The table lists the formation energy and volume per atom of 10 crystals of space group P2_1/c that contain oxygen, which I calculated with PBE+U in VASP 6.6.1. Only the mean atomic mass is not a calculated quantity here, since it follows from the formula.

| crystal | formation energy (eV/atom) | mean atomic mass (u) | volume per atom (Å³) |
|---|---|---|---|
| Li3CrAl2O6 | −2.709 | 18.6 | 10.51 |
| LiFe3O2F6 | −2.500 | 26.7 | 11.16 |
| LiMn3O2F6 | −2.655 | 26.5 | 11.40 |
| Cr2FeGe2O8 | −2.084 | 33.3 | 11.68 |
| TiV2Mn2O8 | −2.488 | 29.8 | 12.14 |
| SrTmCrO4 | −3.221 | 53.2 | 13.12 |
| Cr2Fe2Sb2O9 | −1.946 | 40.2 | 13.68 |
| Cr2Co2Bi2O9 | −1.659 | 52.3 | 14.15 |
| Mn2TeO4 | −1.760 | 43.1 | 15.37 |
| Rb2Mn2Ag4O5 | −1.031 | 60.9 | 17.67 |

Rb2Mn2Ag4O5 has the largest volume per atom in the table (17.67 Å³), and Li3CrAl2O6 has the smallest volume per atom (10.51 Å³). Crystals with a higher mean atomic mass mostly have a larger volume per atom as well. Compared with Mn2TeO4, SrTmCrO4 has a higher mean atomic mass (53.2 u against 43.1 u) and still a volume per atom that is smaller (13.12 Å³ against 15.37 Å³). Averaged over the 3 crystals that contain lithium, the volume per atom is 11.02 Å³, against 13.97 Å³ for the rest.